**Calculated maximum atomic spin moment and density of states near the Fermi level for point defects in crystals that contain titanium**

6 point defects in crystals that contain titanium were calculated with rVV10 in the unnamed code. The table gives their maximum atomic spin moment and density of states near the Fermi level.

```json
[
  {"crystal": "TiMoTe4", "crystal structure": "P-6m2", "defect": "11.1% V", "max. spin moment of an atom (μB)": 1.224, "DOS within 0.4 eV of the Fermi level (states/eV per atom)": 0.415},
  {"crystal": "TiMnSe3", "crystal structure": "Cm", "defect": "Ti vacancy, cell of 29 atoms", "max. spin moment of an atom (μB)": 3.601, "DOS within 0.4 eV of the Fermi level (states/eV per atom)": 0.523},
  {"crystal": "TiSe2", "crystal structure": "CdI2 type", "defect": "V-doped, cell of 27 atoms", "max. spin moment of an atom (μB)": 1.199, "DOS within 0.4 eV of the Fermi level (states/eV per atom)": 0.426},
  {"crystal": "TiVP2Te6", "crystal structure": "C2", "defect": "16.7% Se", "max. spin moment of an atom (μB)": 1.867, "DOS within 0.4 eV of the Fermi level (states/eV per atom)": 0.598},
  {"crystal": "TiS2", "crystal structure": "CdI2 type", "defect": "V-doped, cell of 27 atoms", "max. spin moment of an atom (μB)": 0.845, "DOS within 0.4 eV of the Fermi level (states/eV per atom)": 0.332},
  {"crystal": "TiVSn2Se8", "crystal structure": "Cm", "defect": "As-doped, cell of 24 atoms", "max. spin moment of an atom (μB)": 1.108, "DOS within 0.4 eV of the Fermi level (states/eV per atom)": 0.444}
]
```

Where the maximum atomic spin moment is larger, the density of states near the Fermi level is usually higher too. Counterexample: TiMoTe4 with 11.1% V, maximum atomic spin moment 1.224 μB, density of states near the Fermi level 0.415 states/eV per atom, against As-doped TiVSn2Se8, maximum atomic spin moment 1.108 μB, density of states near the Fermi level 0.444 states/eV per atom. The maximum atomic spin moment is larger for TiMoTe4 with 11.1% V, the density of states near the Fermi level lower.